Calculated bulk modulus and elastic constant C11 of crystals of two elements

This entry collects bulk modulus and elastic constant C11 for 8 crystals of two elements. The values come from r2SCAN calculations carried out in the unnamed code. The mean atomic mass given for each crystal follows from its formula alone.

| crystal | structure | bulk modulus (GPa) | C11 (GPa) | mean atomic mass (u) |
|---|---|---|---|---|
| PdTe2 | Pa-3 | 76 | 106 | 120.5 |
| Cd3Pd | Cu3Au type | 95 | 111 | 110.9 |
| MgO | P4_2/mnm | 117 | 132 | 20.2 |
| Ru2W | P-3m1 | 308 | 536 | 128.7 |
| Mg2Si | antifluorite | 58 | 128 | 25.6 |
| LaN | wurtzite | 89 | 131 | 76.5 |
| InSe | rock salt | 58 | 69 | 96.9 |
| KI | rock salt | 12 | 30 | 83.0 |

There is a broad tendency for the bulk modulus and the elastic constant C11 to rise together, with some exceptions. PdTe2 and Mg2Si run against this trend. The bulk modulus of PdTe2 is higher (76 GPa versus 58 GPa), while its elastic constant C11 is lower (106 GPa versus 128 GPa). The highest elastic constant C11 here belongs to Ru2W (536 GPa), and the lowest to KI (30 GPa).